Calculated mean nearest-neighbour distance, Debye temperature and bulk modulus for crystals that contain carbon

The table below lists 7 crystals that contain carbon with their mean nearest-neighbour distance, Debye temperature and bulk modulus. All values were calculated with Tersoff in LAMMPS.

```
crystal            mean nearest-neighbour distance (Å)  elastic Debye temperature (K)  bulk modulus (GPa)
Si7C (P-43m)                                    2.0797                         677.18              122.10
Si3C (Imm2)                                     1.9063                         772.74              144.80
SiC (zinc blende)                               1.8877                        1130.44              224.24
SiC (wurtzite)                                  1.8876                        1135.30              224.32
SiC (P6_3mc)                                    1.8710                        1133.34              224.32
SiC3 (Imm2)                                     1.6231                        1903.69              604.37
SiC7 (P-43m)                                    1.6164                        1759.53              351.05
```

The Debye temperature is highest for SiC3 (1903.69 K) and lowest for Si7C (677.18 K). On the whole, a higher bulk modulus tends to come with a higher Debye temperature.